Crystals of two elements: density and volume per atom

Calculation setup: BLYP+D3(BJ), code unnamed. The table gives density and volume per atom for 10 crystals of two elements. The average atomic mass column is taken from the chemical formula, not computed.

<table>
<tr><th>crystal</th><th>structure</th><th>density (g/cm³)</th><th>volume per atom (Å³)</th><th>mean atomic mass (u)</th></tr>
<tr><td>BP</td><td>zinc blende</td><td>3.03</td><td>11.4</td><td>20.89</td></tr>
<tr><td>Ni2Si</td><td>Pnma</td><td>7.53</td><td>10.7</td><td>48.49</td></tr>
<tr><td>MoS2</td><td>P-3m1</td><td>5.22</td><td>17.0</td><td>53.36</td></tr>
<tr><td>KBr</td><td>rock salt</td><td>2.89</td><td>34.2</td><td>59.50</td></tr>
<tr><td>WSi2</td><td>P6_222</td><td>10.09</td><td>13.2</td><td>80.00</td></tr>
<tr><td>CuI</td><td>P4/nmm</td><td>6.37</td><td>24.8</td><td>95.22</td></tr>
<tr><td>SbAs</td><td>R3m</td><td>6.37</td><td>25.6</td><td>98.34</td></tr>
<tr><td>FePt</td><td>P4/mmm</td><td>15.19</td><td>13.7</td><td>125.46</td></tr>
<tr><td>ZnPt3</td><td>Cu3Au type</td><td>18.20</td><td>14.8</td><td>162.66</td></tr>
<tr><td>BiTe</td><td>R-3m</td><td>8.57</td><td>32.6</td><td>168.29</td></tr>
</table>

The highest density in the table belongs to ZnPt3 (18.20 g/cm³), the lowest to KBr (2.89 g/cm³). In most cases, the crystal with the higher mean atomic mass also has the higher density. Compare KBr with Ni2Si: mean atomic mass 59.50 u against 48.49 u, so KBr has the higher mean atomic mass. Its density, 2.89 g/cm³, is still lower than the 7.53 g/cm³ of Ni2Si. KBr is less dense than Ni2Si because its atoms take up more room, 34.2 Å³ against 10.7 Å³. Its atoms are heavier, but density is mean atomic mass over volume per atom, and here the volume ratio is the bigger factor.